### Calculated mean nearest-neighbour distance and minimum direct gap of single layers

The table gives the mean nearest-neighbour distance and minimum direct gap of 12 single layers, all of which I computed at the revTPSS level using VASP.

```
crystal    mean nearest-neighbour distance (Å)  minimum direct gap (eV)
Ga2SeS                                  2.4024                    2.600
In2SeS                                  2.5958                    2.039
InSe                                    2.6563                    1.913
Cd2SeS                                  2.6919                    1.869
AgBiP2Se6                               2.3339                    1.712
WMoSe4                                  2.5243                    1.572
WMoTe4                                  2.7111                    1.211
Ge2Bi2Te5                               3.0067                    1.022
HfSeS                                   2.5757                    0.856
Ge2Bi2S5                                2.7204                    0.811
Ge2Bi2Se5                               2.8295                    0.800
GeSb2Te4                                2.9597                    0.601
```

Of all entries, Ga2SeS has the largest minimum direct gap (2.600 eV) and GeSb2Te4 the smallest (0.601 eV). Crystals with a larger minimum direct gap tend to have a smaller mean nearest-neighbour distance.

Compare In2SeS and AgBiP2Se6. The minimum direct gap of In2SeS is larger (2.039 eV against 1.712 eV), but its mean nearest-neighbour distance is larger (2.5958 Å against 2.3339 Å), contrary to the tendency. I find another exception in InSe and WMoSe4. With 1.913 eV against 1.572 eV, InSe has the larger minimum direct gap, but its mean nearest-neighbour distance is larger than that of WMoSe4, at 2.6563 Å compared with 2.5243 Å. Averaged over the 4 crystals that contain germanium, the minimum direct gap is 0.808 eV. The remaining crystals average 1.722 eV.